**Niobium vacancies and their calculated maximum shift of a host atom and outward shift of the neighbours**

The table below contains 9 niobium vacancies, together with their maximum shift of a host atom and outward shift of the neighbours as calculated in VASP 6.6.1 with PBE.

\begin{tabular}{lrrrr}
\hline
crystal & crystal structure & defect & max. shift of a host atom (Å) & mean outward shift of neighbours (Å) \\
\hline
Ta3NbC4 & Pm-3m & Nb vacancy, cell of 31 atoms & 0.060 & 0.008 \\
NbWB4 & P-6m2 & Nb vacancy, cell of 47 atoms & 0.052 & -0.015 \\
TaNb6P7 & P-6m2 & Nb vacancy (site 2 of 3), cell of 41 atoms & 0.054 & -0.005 \\
KNbO3 & R3m & Nb vacancy, cell of 34 atoms & 0.527 & 0.279 \\
Nb2VN3 & Pmn2\_1 & Nb vacancy (site 1 of 2), cell of 23 atoms & 0.134 & 0.079 \\
ZrNbF6 & Fm-3m & Nb vacancy, cell of 31 atoms & 0.150 & 0.150 \\
NbVO5 & Cc & Nb vacancy, cell of 27 atoms & 0.401 & 0.100 \\
Nb2GaC & P6\_3/mmc & Nb vacancy, cell of 31 atoms & 0.103 & -0.004 \\
NbFeO4 & Cmmm & Nb vacancy, cell of 35 atoms & 0.316 & 0.206 \\
\hline
\end{tabular}

Of all crystals listed, the Nb vacancy in KNbO3 has the largest outward shift of the neighbours (0.279 Å), while the Nb vacancy in NbWB4 has the smallest (-0.015 Å). As a general tendency, the maximum shift of a host atom is larger where the outward shift of the neighbours is larger. The tendency does not hold for every pair. For the Nb vacancy in Ta3NbC4, the outward shift of the neighbours is larger than for the Nb vacancy in Nb2GaC (0.008 Å and -0.004 Å), but the maximum shift of a host atom is smaller (0.060 Å and 0.103 Å). For the 3 crystals that contain oxygen, the outward shift of the neighbours averages 0.195 Å. The other crystals average 0.035 Å.